Band gap, bulk modulus and Young's modulus of crystals of space group Pm

For 11 crystals of space group Pm, we calculated the band gap, bulk modulus and Young's modulus with PBEsol, using the unnamed plane-wave code, and collect the results here.

```json
[
  {"crystal": "BiSbAs2O8", "band gap (eV)": 3.22, "bulk modulus (GPa)": 41, "Young's modulus (GPa)": 65.10},
  {"crystal": "PdPt3Si4", "band gap (eV)": 0.00, "bulk modulus (GPa)": 190, "Young's modulus (GPa)": 200.91},
  {"crystal": "Al2Ga4SbN5", "band gap (eV)": 0.00, "bulk modulus (GPa)": 121, "Young's modulus (GPa)": 170.61},
  {"crystal": "Si5GeSnC5", "band gap (eV)": 0.00, "bulk modulus (GPa)": 161, "Young's modulus (GPa)": 258.63},
  {"crystal": "ZrSi7C8", "band gap (eV)": 1.50, "bulk modulus (GPa)": 205, "Young's modulus (GPa)": 297.15},
  {"crystal": "HfTi2WSi4", "band gap (eV)": 0.00, "bulk modulus (GPa)": 176, "Young's modulus (GPa)": 251.63},
  {"crystal": "PdPt3TeSe3", "band gap (eV)": 0.00, "bulk modulus (GPa)": 104, "Young's modulus (GPa)": 50.36},
  {"crystal": "NiPt3Si4", "band gap (eV)": 0.00, "bulk modulus (GPa)": 194, "Young's modulus (GPa)": 214.38},
  {"crystal": "ScIn3N4", "band gap (eV)": 0.72, "bulk modulus (GPa)": 139, "Young's modulus (GPa)": 132.45},
  {"crystal": "Pd3PtSi4", "band gap (eV)": 0.00, "bulk modulus (GPa)": 177, "Young's modulus (GPa)": 190.83},
  {"crystal": "In4Se3S", "band gap (eV)": 0.38, "bulk modulus (GPa)": 32, "Young's modulus (GPa)": 48.44}
]
```

Broadly, a higher Young's modulus goes with a higher bulk modulus in this set. Despite a Young's modulus of 258.63 GPa, higher than the 200.91 GPa of PdPt3Si4, Si5GeSnC5 has a bulk modulus of 161 GPa, which is lower than the 190 GPa of PdPt3Si4. Of all entries, ZrSi7C8 has the highest bulk modulus, at 205 GPa, and In4Se3S the lowest, at 32 GPa.